Films with (10-10) faces: density of states near the Fermi level and mean nearest-neighbour distance

Here we have 11 films with (10-10) faces, and the table gives their density of states near the Fermi level and mean nearest-neighbour distance as we calculate them with PBE in CP2K 2026.2.

```
crystal          crystal structure                    film  DOS within 0.2 eV of the Fermi level (states/eV per atom)  mean nearest-neighbour distance (Å)
PtPb(10-10)              NiAs type                   3.8 Å                                                      0.763                                2.829
Ti(10-10)                      hcp                   7.6 Å                                                      1.770                                2.813
PdTe2(10-10)             CdI2 type                  14.1 Å                                                      0.448                                2.715
PdRu(10-10)                      –  9 Å, Ru at the surface                                                      1.951                                2.659
NiSb(10-10)              NiAs type                   6.9 Å                                                      0.963                                2.550
Ni3P2Te4(10-10)                  –  10 Å, P at the surface                                                      0.524                                2.410
AlNi(10-10)                   R-3m                   3.9 Å                                                      0.693                                2.406
NbN(10-10)               NiAs type                  10.2 Å                                                      0.493                                2.172
Ta2WAsN2(10-10)                  –  9 Å, As at the surface                                                      0.405                                2.163
TaMoN2(10-10)                    –   8 Å, N at the surface                                                      0.458                                2.130
Ta2WN3(10-10)                    –   9 Å, N at the surface                                                      0.445                                2.017
```

Of all these crystals, Ta2WN3(10-10) shows the smallest mean nearest-neighbour distance at 2.017 Å, while PtPb(10-10) reaches 2.829 Å, the largest mean nearest-neighbour distance here. When the density of states near the Fermi level goes up, the mean nearest-neighbour distance mostly goes up with it. AlNi(10-10) breaks this: its density of states near the Fermi level is 0.693 states/eV per atom against 0.448 states/eV per atom for PdTe2(10-10), so it has the higher density of states near the Fermi level, yet its mean nearest-neighbour distance of 2.406 Å is smaller than the 2.715 Å of PdTe2(10-10).